# Computed mean nearest-neighbour distance, formation energy and density for crystals that contain tellurium

Each row is one of 17 crystals that contain tellurium, with its mean nearest-neighbour distance, formation energy and density as calculated with rev-vdW-DF2 in Quantum ESPRESSO 7.5.

```
crystal        structure  mean nearest-neighbour distance (Å)  formation energy (eV/atom)  density (g/cm³)
Pb4TeSeS2             Pm                                2.942                     -0.5363              7.7
ReMoTe2S2          P-6m2                                2.566                     -0.2868              7.6
Cd3Te2Se           P-3m1                                2.948                     -0.3545              7.1
NbTe2               C2/m                                2.759                     -0.4487              7.3
Ge2BiSb3Te8           Pm                                2.995                     -0.1239              6.6
Bi4Sb4TeSe5S6         Pm                                2.833                     -0.3570              6.3
TaMo3Te8           P-6m2                                2.756                     -0.2349              7.9
In2TeSe              R3m                                2.767                     -0.3771              5.5
Sc2Ge3Te6            R3m                                2.836                     -0.5935              5.7
Pt2Te2SeS             Pm                                2.571                     -0.3479              9.6
Sb2Te2Se             R3m                                2.980                     -0.1608              6.3
WTeSe              P-6m2                                2.647                     -0.2529              9.4
GeTe                Ibam                                2.772                      0.0754              4.6
Ge3SnTeSeS2           Pm                                2.531                     -0.3094              5.1
GeSb4Te4           P-3m1                                2.999                     -0.0880              6.3
TaWTe2S2              Cm                                2.544                     -0.5911              8.6
ReTe2                R3m                                2.703                      0.2311              9.4
```

Nothing in the table has a formation energy above that of ReTe2, 0.2311 eV/atom, or below that of Sc2Ge3Te6, -0.5935 eV/atom. Knowing the formation energy of one of these crystals wouldn't let us guess its mean nearest-neighbour distance with any confidence. Averaging the formation energy over the 6 crystals that contain sulfur gives -0.4047 eV/atom. Over the others it gives -0.2116 eV/atom.